**Calculated density of states near the Fermi level and distance to the site's neighbours for point defects in crystals that contain tin**

We ran r2SCAN calculations in VASP 6.6.1 for 9 point defects in crystals that contain tin. The table shows the resulting density of states near the Fermi level and distance to the site's neighbours.

<table>
<tr><th>crystal</th><th>crystal structure</th><th>defect</th><th>DOS within 0.4 eV of the Fermi level (states/eV per atom)</th><th>mean distance to neighbours (Å)</th></tr>
<tr><td>SnSb</td><td>rock salt</td><td>As-doped, cell of 32 atoms</td><td>0.427</td><td>3.009</td></tr>
<tr><td>Au5Sn</td><td>R32</td><td>25% Rh</td><td>0.368</td><td>2.888</td></tr>
<tr><td>CuAg5Sn2</td><td>Pm</td><td>25% Pb</td><td>0.252</td><td>3.016</td></tr>
<tr><td>SiGe5Sn4</td><td>Imm2</td><td>25% Sb</td><td>0.237</td><td>2.653</td></tr>
<tr><td>CdSnSe2</td><td>P4/mmm</td><td>Al-doped, cell of 32 atoms</td><td>0.161</td><td>2.687</td></tr>
<tr><td>SiGe3Sn2</td><td>P3m1</td><td>In-doped, cell of 24 atoms</td><td>0.136</td><td>2.587</td></tr>
<tr><td>SiGeSn</td><td>P3m1</td><td>Ga-doped, cell of 24 atoms</td><td>0.115</td><td>2.421</td></tr>
<tr><td>Si3Sn</td><td>Pmma</td><td>12.5% Ga</td><td>0.087</td><td>2.525</td></tr>
<tr><td>Ge2Sn</td><td>P3m1</td><td>Si-doped, cell of 24 atoms</td><td>0.053</td><td>2.588</td></tr>
</table>

The highest density of states near the Fermi level in the table belongs to As-doped SnSb, at 0.427 states/eV per atom. The lowest belongs to Si-doped Ge2Sn, at 0.053 states/eV per atom. A higher density of states near the Fermi level mostly goes with a larger distance to the site's neighbours here. The tendency does not hold for Ga-doped SiGeSn compared with Si-doped Ge2Sn. Ga-doped SiGeSn has the higher density of states near the Fermi level, 0.115 states/eV per atom against 0.053 states/eV per atom. Its distance to the site's neighbours of 2.421 Å is still smaller than the 2.588 Å of Si-doped Ge2Sn. Averaged over the 4 crystals that contain germanium, the density of states near the Fermi level is 0.135 states/eV per atom. For the rest it is 0.259 states/eV per atom.